A table of Fermi velocity and maximum atomic spin moment for crystals of two elements

For 9 crystals of two elements, the Fermi velocity and maximum atomic spin moment were calculated with LDA in PySCF, and the table gathers the results. The structures themselves come from an earlier relaxation with PBE.

| crystal | structure | mean Fermi velocity (×10⁵ m/s) | max. spin moment of an atom (μB) |
|---|---|---|---|
| FeSi | NiAs type | 3.7 | 0.96 |
| CoRu | P-3m1 | 3.7 | 1.53 |
| TmSb | rock salt | 0.8 | 1.54 |
| FeSi | P6_3/mmc | 2.7 | 1.71 |
| PrN | rock salt | 0.4 | 2.27 |
| ErSb | rock salt | 0.4 | 2.65 |
| HoB2 | P6/mmm | 0.7 | 4.04 |
| DyBi | CsCl type | 0.7 | 5.02 |
| GdCu | CsCl type | 4.2 | 7.42 |

FeSi (NiAs type) has the smallest maximum atomic spin moment in the set, 0.96 μB, while that of GdCu is the largest, at 7.42 μB. Knowing the Fermi velocity of a crystal here says little about its maximum atomic spin moment.